# Carbon vacancies in crystals that contain nitrogen: calculated defect formation energy, maximum shift of a host atom and outward shift of the neighbours

The defect formation energy, maximum shift of a host atom and outward shift of the neighbours reported here for 15 carbon vacancies in crystals that contain nitrogen are calculated values. I obtained them with PBE, as implemented in VASP, and list them in the table.

```
crystal     crystal structure                                               defect  defect formation energy (eV)  max. shift of a host atom (Å)  mean outward shift of neighbours (Å)
Hf7TiC4N4                Pmm2  C vacancy (next to 4 Hf and 2 Ti), cell of 31 atoms                           1.9                          0.171                                 0.106
Zr2CN                   P-3m1            C vacancy (site 1 of 2), cell of 35 atoms                           1.3                          0.127                                 0.107
Ti3Ta3C4N2               P4mm            C vacancy (site 3 of 4), cell of 47 atoms                           0.9                          0.127                                 0.090
BC2N                     Pmm2    C vacancy (next to 2 B and 2 C), cell of 31 atoms                           5.4                          0.116                                 0.029
ZrHf3C3N                 Pmmm           C vacancy (next to 6 Hf), cell of 31 atoms                           1.8                          0.109                                 0.097
V3CN2                   P-3m1                          C vacancy, cell of 23 atoms                           0.0                          0.106                                 0.092
HfTi2CN2                 P3m1                          C vacancy, cell of 23 atoms                           1.4                          0.099                                 0.069
Zr2Hf3C2N3                 Cm  C vacancy (next to 5 Hf and 1 Zr), cell of 29 atoms                           2.0                          0.095                                 0.085
Zr4C3N                  Pm-3m                          C vacancy, cell of 31 atoms                           1.2                          0.091                                 0.087
Zr2Hf2CN3                R-3m                          C vacancy, cell of 31 atoms                           1.7                          0.078                                 0.076
Zr2Hf2C3N                 R3m  C vacancy (next to 3 Hf and 3 Zr), cell of 31 atoms                           1.6                          0.073                                 0.070
TaNbCN                    R3m                          C vacancy, cell of 27 atoms                           1.0                          0.062                                −0.031
Nb4C3N                   Fmm2            C vacancy (site 1 of 2), cell of 23 atoms                           0.9                          0.055                                 0.052
Hf2TiCN2                P-3m1                          C vacancy, cell of 23 atoms                           1.9                          0.051                                 0.050
Nb2WCN2                  P3m1                          C vacancy, cell of 23 atoms                           3.1                          0.032                                 0.009
```

- The calculated outward shift of the neighbours is smallest for the C vacancy in TaNbCN, with −0.031 Å, and largest for the C vacancy in Zr2CN, with 0.107 Å.
- Crystals with a larger outward shift of the neighbours tend to have a larger maximum shift of a host atom as well, although the trend is not strict.
- I find a departure from this tendency in the C vacancy in Zr4C3N and the C vacancy in BC2N. The outward shift of the neighbours is 0.087 Å for the C vacancy in Zr4C3N and 0.029 Å for the C vacancy in BC2N, so it is larger for the C vacancy in Zr4C3N, yet the maximum shift of a host atom of the C vacancy in Zr4C3N, 0.091 Å, is smaller than the 0.116 Å of the C vacancy in BC2N.
- Averaged over the 3 crystals that contain niobium, the outward shift of the neighbours is 0.010 Å. For the other crystals the mean is 0.080 Å.